Crystals that contain iron: longitudinal speed of sound, elastic constant C13 and density

The workflow computed longitudinal speed of sound, elastic constant C13 and density for 10 crystals that contain iron. It used CHGNet 0.3.0 as the method and the chgnet package as the program. The results are collected in the following table. These calculations do not show whether all of the crystals can be made. Some of them exist only on paper.

| crystal | longitudinal speed of sound (km/s) | C13 (GPa) | density (g/cm³) |
|---|---|---|---|
| Fe3AsO7 (R3m) | 5.55 | 75.6 | 4.19 |
| ZrFe2PbO6 (R3) | 4.80 | 72.7 | 6.66 |
| FeRuBi2O6 (R3) | 3.47 | 49.4 | 8.52 |
| Fe3TeO6 (R3) | 5.12 | 82.1 | 5.52 |
| AlFeO3 (R3c) | 7.48 | 93.4 | 4.52 |
| SrFeCO2 (P4/mmm) | 5.52 | 44.8 | 5.14 |
| ScFe3O6 (R3) | 6.66 | 98.7 | 4.66 |
| Sc2FeRuO6 (R3) | 5.84 | 98.9 | 5.00 |
| Ba2Fe2H2Se2O (I4/mmm) | 3.71 | 38.1 | 5.36 |
| Ti2FeNiO6 (R3) | 6.36 | 92.5 | 4.79 |

Of all crystals in the table, FeRuBi2O6 has the highest density, with 8.52 g/cm³. Fe3AsO7 has the lowest, with 4.19 g/cm³. In this table, a higher density tends to go with a lower longitudinal speed of sound. The tendency has exceptions. The tendency does not hold for every pair. For ScFe3O6, the density is higher than for Fe3AsO7 (4.66 g/cm³ and 4.19 g/cm³), but the longitudinal speed of sound is higher (6.66 km/s and 5.55 km/s).